This table summarises the defect formation energy, outward shift of the neighbours and maximum shift of a host atom of 9 tungsten vacancies in crystals that contain carbon. The values are not measured but were calculated with PET-OMat-S in UPET.

```
crystal    crystal structure                                             defect  defect formation energy (eV)  mean outward shift of neighbours (Å)  max. shift of a host atom (Å)
TaW2C3                 P-6m2                        W vacancy, cell of 23 atoms                          6.64                                  0.11                           0.13
W2Mo3C5                P-6m2                        W vacancy, cell of 39 atoms                          5.62                                  0.08                           0.08
Hf2TiWC4                C2/m                        W vacancy, cell of 31 atoms                          5.40                                  0.08                           0.12
HfTi5W2C8               C2/m                        W vacancy, cell of 31 atoms                          3.90                                  0.03                           0.05
TaWC                    P3m1                        W vacancy, cell of 26 atoms                          2.92                                  0.05                           0.09
HfNbW2C3                 R3m          W vacancy (6-fold site), cell of 27 atoms                          2.89                                  0.01                           0.08
NbW2CN2                 P3m1  W vacancy (next to 3 C and 3 N), cell of 23 atoms                          2.78                                  0.08                           0.09
WMoSiC                  P3m1                        W vacancy, cell of 35 atoms                          2.32                                  0.11                           0.15
WMoC                    P3m1                        W vacancy, cell of 26 atoms                          2.22                                 −0.07                           0.07
```

Crystals with a larger outward shift of the neighbours tend, on the whole, to have a larger maximum shift of a host atom as well. The W vacancy in W2Mo3C5 departs from this trend. Its outward shift of the neighbours is larger than that of the W vacancy in TaWC (0.08 Å against 0.05 Å), yet its maximum shift of a host atom is smaller (0.08 Å against 0.09 Å). Of the crystals listed, the W vacancy in WMoSiC has the largest maximum shift of a host atom, at 0.15 Å, and the W vacancy in HfTi5W2C8 the smallest maximum shift of a host atom, at 0.05 Å.